# Screening of sulfur vacancies: outward shift of the neighbours and gap between filled and empty levels

The table below lists the outward shift of the neighbours and gap between filled and empty levels of 13 sulfur vacancies, calculated with r2SCAN+rVV10 in the unnamed plane-wave code.

```
crystal,crystal structure,defect,mean outward shift of neighbours (Å),gap between filled and empty levels (eV)
Zn4SeS3,P3m1,"S vacancy (site 1 of 3), cell of 31 atoms",-0.24,1.60
Y2CS,R-3m,"S vacancy, cell of 27 atoms",0.02,0.02
Mo2TeS3,P3m1,"S vacancy (site 2 of 3), cell of 23 atoms",-0.01,0.00
CrSBr,Pmmn,"S vacancy, cell of 35 atoms",0.08,0.03
PbS,rock salt,"S vacancy, cell of 31 atoms",-0.07,0.00
ZnCdSeS,Pmm2,"S vacancy, +0.75% biaxial strain in the (100) plane, cell of 31 atoms",-0.12,1.93
W2Se3S,P3m1,"S vacancy, cell of 23 atoms",-0.04,0.50
SnPS3,Pc,"S vacancy (site 3 of 6), cell of 39 atoms",-0.19,2.08
Cd4PbS5,C2/m,"S vacancy (next to 6 Cd), cell of 29 atoms",-0.26,0.74
Hf2SnSe3S3,P3m1,"S vacancy (site 2 of 3), cell of 62 atoms",0.08,0.57
Pb7TeSeS5,R3m,"S vacancy (site 3 of 5), cell of 41 atoms",-0.09,0.48
CdHgS2,R3m,"S vacancy (next to 1 Cd and 3 Hg), cell of 27 atoms",-0.37,1.34
PbSnS2,Amm2,"S vacancy (5-fold site), cell of 23 atoms",-0.11,0.33
```

Of the crystals in the table, 3 contain cadmium. Their outward shift of the neighbours averages -0.25 Å, against -0.06 Å for the others. Crystals with a larger outward shift of the neighbours tend to have a smaller gap between filled and empty levels, although the trend is not without exceptions. An exception is the S vacancy in Hf2SnSe3S3. Its outward shift of the neighbours (0.08 Å) is larger than that of the S vacancy in PbS (-0.07 Å), yet its gap between filled and empty levels, 0.57 eV, is larger than the 0.00 eV of the S vacancy in PbS. The tendency is also not borne out by the S vacancy in ZnCdSeS and the S vacancy in Cd4PbS5. In this case the crystal with the larger outward shift of the neighbours, the S vacancy in ZnCdSeS at -0.12 Å versus -0.26 Å, has the larger gap between filled and empty levels, 1.93 eV against 0.74 eV.